**Crystals of space group Pmmn: band gap and lattice parameter a**

We report here the band gap and lattice parameter a of 7 crystals of space group Pmmn, as calculated at the AM05 level in SIESTA.

| crystal | band gap (eV) | a (Å) |
|---|---|---|
| RuB2 | 0.000 | 2.8514 |
| NiSi | 0.000 | 2.9059 |
| MgCu2O3 | 0.000 | 4.0457 |
| Ni3Mo | 0.000 | 4.1567 |
| Nb2S5 | 0.404 | 4.5070 |
| Nb2O5 | 2.018 | 3.8237 |
| MgTi2O5 | 3.017 | 3.3851 |

Values of the lattice parameter a range from 2.8514 Å for RuB2 to 4.5070 Å for Nb2S5. For the crystals in the table, the lattice parameter a and the band gap appear to be unrelated.